### Volume per atom, Poisson's ratio and minimum direct gap of crystals of space group Pm-3m

This section reports the volume per atom, Poisson's ratio and minimum direct gap of 8 crystals of space group Pm-3m. The values were computed at the LDA level using CP2K. The mean atomic mass requires no calculation of the crystal. It is fixed by the composition.

```
crystal   volume per atom (Å³)  mean atomic mass (u)  Poisson's ratio  minimum direct gap (eV)
Ca3AsI3                  32.08                    82            0.241                     1.12
Ca3AsBr3                 27.87                    62            0.233                     1.50
Ca3SbCl3                 28.03                    50            0.235                     1.54
Ca3AsCl3                 25.48                    43            0.230                     1.59
Ca3PCl3                  24.69                    37            0.231                     1.58
Ca3ZnO4                  12.32                    31            0.239                     1.23
Sc3AlN4                  10.31                    27            0.192                     0.19
ScAl3N4                   8.93                    23            0.177                     1.87
```

Where the Poisson's ratio is higher, the volume per atom is mostly larger too. The tendency does not hold for Ca3ZnO4 and Ca3AsBr3. Of the two, Ca3ZnO4 has the higher Poisson's ratio, at 0.239 compared with 0.233. Its volume per atom, however, is smaller: 12.32 Å³ compared with 27.87 Å³.